**Computed ionisation energy and band gap across films that contain cadmium**

The table lists ionisation energy and band gap for 9 films that contain cadmium, calculated with LDA in GPAW 26.7.0. These calculations use structures relaxed earlier with PBE.

```
crystal           crystal structure                     film  ionisation energy (eV)  band gap (eV)
Zn2CdSe2S(010)                   Cm                    4.1 Å                     6.1          2.365
CdHg2S3(11-20)                 P3m1                    4.2 Å                     5.9          1.503
CdTe(10-10)                wurtzite                    4.0 Å                     5.6          1.582
ZnCd2Te3(11-20)                P3m1                    4.6 Å                     5.6          2.123
SrCdGeTe4(100)                    –  13 Å, Te at the surface                     5.5          0.537
Cd3Te2S(100)                  I-4m2                    4.5 Å                     5.5          1.646
BeCdHgTe3(11-20)               P3m1                    8.9 Å                     5.5          1.163
CdPbTe2(100)                 Pmn2_1                    4.6 Å                     5.2          0.965
CdSb(001)                      Pbca                   13.1 Å                     4.6          0.382
```

Sorting by ionisation energy roughly sorts by band gap too: the higher the ionisation energy, the larger the band gap, on the whole. Compare CdHg2S3(11-20) with Cd3Te2S(100): the ionisation energy of CdHg2S3(11-20) is higher at 5.9 eV (against 5.5 eV), but its band gap of 1.503 eV is smaller than the 1.646 eV of Cd3Te2S(100). Of all entries, Zn2CdSe2S(010) has the largest band gap, 2.365 eV, and CdSb(001) the smallest, 0.382 eV.